We calculated the product of resistivity and mean free path and maximum zone-centre phonon frequency without LO shift for 11 crystals of two elements with r2SCAN in the unnamed code. The results are given in the table.

| crystal | structure | resistivity × mean free path (×10⁻¹⁶ Ω m²) | max. phonon at Γ, no LO shift (cm⁻¹) |
|---|---|---|---|
| CsO2 | I4/mmm | 14.63 | 1207.5 |
| MoSi2 | I4/mmm | 59.25 | 442.2 |
| NiSi2 | fluorite | 13.71 | 334.1 |
| AlIr | CsCl type | 24.37 | 294.5 |
| MgSc | CsCl type | 10.02 | 269.5 |
| MoSb | WC type | 15.41 | 248.7 |
| AgRu3 | P4/mmm | 5.12 | 202.2 |
| TaNb | CsCl type | 4.12 | 192.7 |
| YIn3 | Cu3Au type | 10.98 | 164.3 |
| RuMo | R-3m | 4.70 | 156.3 |
| Au2Pt | Immm | 10.01 | 135.7 |

Of all entries, MoSi2 had the largest product of resistivity and mean free path (59.25 ×10⁻¹⁶ Ω m²) and TaNb the smallest product of resistivity and mean free path (4.12 ×10⁻¹⁶ Ω m²). On the whole, the maximum zone-centre phonon frequency without LO shift was higher where the product of resistivity and mean free path was larger.

One exception was Au2Pt. Its product of resistivity and mean free path of 10.01 ×10⁻¹⁶ Ω m² was larger than the 4.12 ×10⁻¹⁶ Ω m² of TaNb, but its maximum zone-centre phonon frequency without LO shift of 135.7 cm⁻¹ was lower than the 192.7 cm⁻¹ of TaNb. Another departure appeared when AlIr was compared with CsO2. Although AlIr had a larger product of resistivity and mean free path (24.37 ×10⁻¹⁶ Ω m² versus 14.63 ×10⁻¹⁶ Ω m²), the maximum zone-centre phonon frequency without LO shift we obtained for it, 294.5 cm⁻¹, was lower than that of CsO2, which was 1207.5 cm⁻¹. Taking only the 3 crystals that contain molybdenum, we obtained a mean product of resistivity and mean free path of 26.45 ×10⁻¹⁶ Ω m², compared with 11.62 ×10⁻¹⁶ Ω m² for all others.